Calculated defect formation energy and maximum gap near the Fermi level for lithium interstitials

The following table collects the defect formation energy and maximum gap near the Fermi level for 9 lithium interstitials. Every entry comes from a calculation with PBE in Quantum ESPRESSO 7.5.

```
crystal    crystal structure                             defect  defect formation energy (eV)  max. gap near the Fermi level (eV)
ZnSiN2                   R3m  Li interstitial, cell of 29 atoms                          0.59                               1.349
ScInSi2O7                 C2  Li interstitial, cell of 34 atoms                          0.03                               2.709
HfSn3O8                 P2/m  Li interstitial, cell of 25 atoms                         -1.04                               1.285
GeO2                P4_2/mnm  Li interstitial, cell of 25 atoms                          0.12                               1.321
BaSrHf2O6             P4/mmm  Li interstitial, cell of 31 atoms                          2.52                               3.667
SrSnO3      cubic perovskite  Li interstitial, cell of 41 atoms                          0.43                               1.027
Li5VP2O9              I4/mcm  Li interstitial, cell of 35 atoms                         -0.39                               2.967
SiO2                      C2  Li interstitial, cell of 25 atoms                          1.17                               5.245
Sc3AlN4                Pm-3m  Li interstitial, cell of 33 atoms                          2.39                               0.511
```

There is no obvious tendency linking maximum gap near the Fermi level and defect formation energy among these crystals. Splitting the table helps here. The 3 crystals that contain silicon average 3.101 eV in maximum gap near the Fermi level, while the rest average 1.796 eV.